# Results for films that contain fluorine: ionisation energy and minimum direct gap

This table gives calculated values of the ionisation energy and minimum direct gap for 12 films that contain fluorine. All values come from PBE0@PBE calculations run in GPAW. Before these calculations, the structures had been relaxed with another method, PBE.

```
crystal         crystal structure                    film  ionisation energy (eV)  minimum direct gap (eV)
CdF2(111)                fluorite                  19.0 Å                    10.4                    6.092
Cs2GeF6(110)                Fm-3m                  13.0 Å                    10.3                    8.867
SnF2(001)                P4_12_12                  19.3 Å                     7.0                    5.511
Ca2ClF3(010)                    –  8 Å, Cl at the surface                     8.2                    5.870
MgF2(001)                  rutile                   6.2 Å                    10.6                    9.141
HfAlN2F(11-20)              P-6m2                  11.6 Å                     5.1                    2.447
Sr2NF(11-20)                 R-3m                   3.8 Å                     3.2                    1.976
SrZnPF(100)                P4/nmm                   6.1 Å                     4.7                    2.341
CaCdF4(100)                  Pmmn                   3.9 Å                     9.6                    6.962
NaBiF4(11-20)                R-3m                   8.2 Å                     8.2                    6.619
Ca2PbF6(10-10)              P-3m1                   3.5 Å                     9.1                    7.013
SrMgF4(010)                Cmc2_1                   7.4 Å                    10.3                    9.208
```

The minimum direct gap ranges from 1.976 eV for Sr2NF(11-20) to 9.208 eV for SrMgF4(010). Crystals with a larger minimum direct gap tend to have a higher ionisation energy as well. One exception is Ca2PbF6(10-10), whose minimum direct gap of 7.013 eV is larger than the 6.092 eV of CdF2(111), whilst its ionisation energy, 9.1 eV, is lower than 10.4 eV.